# Table of effective hole mass and minimum direct gap for crystals of space group Cm

Calculations with PW91, performed in SIESTA, yield the effective hole mass and minimum direct gap of the 7 crystals of space group Cm listed below. All calculations use structures relaxed beforehand with PBEsol.

```
crystal      hole mass (mₑ)  minimum direct gap (eV)
TaNbAl2O8             2.708                      3.8
Si3SnC4               0.671                      2.4
Si3GeC4               0.643                      2.8
Sc2Al3Ga2N7           0.527                      2.5
Sc2Al3In2N7           0.527                      2.4
Al3GaIn2P6            0.265                      1.6
Al2GaIn2As5           0.124                      0.7
```

The minimum direct gap ranges from 0.7 eV for Al2GaIn2As5 to 3.8 eV for TaNbAl2O8. Crystals with a larger minimum direct gap tend to have a larger effective hole mass as well.

Of Sc2Al3Ga2N7 and Si3SnC4, it is Sc2Al3Ga2N7 that has the larger minimum direct gap (2.5 eV, against 2.4 eV for Si3SnC4). Its effective hole mass, however, is smaller: 0.527 mₑ against 0.671 mₑ. Averaged over the 3 crystals that contain indium, the minimum direct gap is 1.6 eV, compared with 2.9 eV for the others.

Calculations of this kind do not establish whether all of these crystals can be made. Some of them exist only on paper.